Densities of states near the Fermi level for a set of crystals that contain gold

The following 12 crystals that contain gold are listed with their densities of states near the Fermi level, as calculated with revPBE in the program GPAW. All structures used here had previously been relaxed with PBEsol. The mean atomic mass follows from the formula alone and does not come from the calculations.

```
crystal	structure	mean atomic mass (u)	DOS within 0.2 eV of the Fermi level (states/eV per atom)
LiAu2H6	P321	45	0.110
V3Au	Pm-3n	87	1.772
Cu2AgAu	P4/mmm	108	0.261
CuAuSn	I4/mmm	126	0.294
Au2BrCl	Amm2	127	0.184
CoCuAu2	C2/m	129	0.920
InAuTe2	P3m1	142	0.234
AuSn2	fluorite	145	0.525
TiAu2	I4/mmm	147	0.564
AgAu	Pmmn	152	0.292
AuBiTe2	P3m1	165	0.272
HfAu2	I4/mmm	191	0.476
```

Among these crystals, the density of states near the Fermi level is highest for V3Au and lowest for LiAu2H6, at 1.772 states/eV per atom and 0.110 states/eV per atom respectively. In this table, the density of states near the Fermi level and the mean atomic mass show no clear relation to each other.